Computed band gaps of crystals of space group P4_2/mnm

The band gaps of 8 crystals of space group P4_2/mnm, calculated at the LDA level with GPAW 26.7.0, are listed in the table. The mean atomic mass column is determined by the formula of each crystal, not by the calculations.

```
crystal  band gap (eV)  mean atomic mass (u)
AlN              3.981                 20.49
HfO2             3.843                 70.16
MgO              3.546                 20.15
GeO2             1.723                 34.88
ZnSe             1.421                 72.18
ZnO              0.776                 40.69
AlSb             0.739                 74.37
Ga3Ru            0.289                 77.56
```

The largest band gap is found for AlN (3.981 eV), the smallest for Ga3Ru (0.289 eV). In most cases, the mean atomic mass is lower where the band gap is larger. An exception is provided by HfO2 and GeO2: HfO2 has the larger band gap (3.843 eV against 1.723 eV), yet its mean atomic mass is higher (70.16 u against 34.88 u).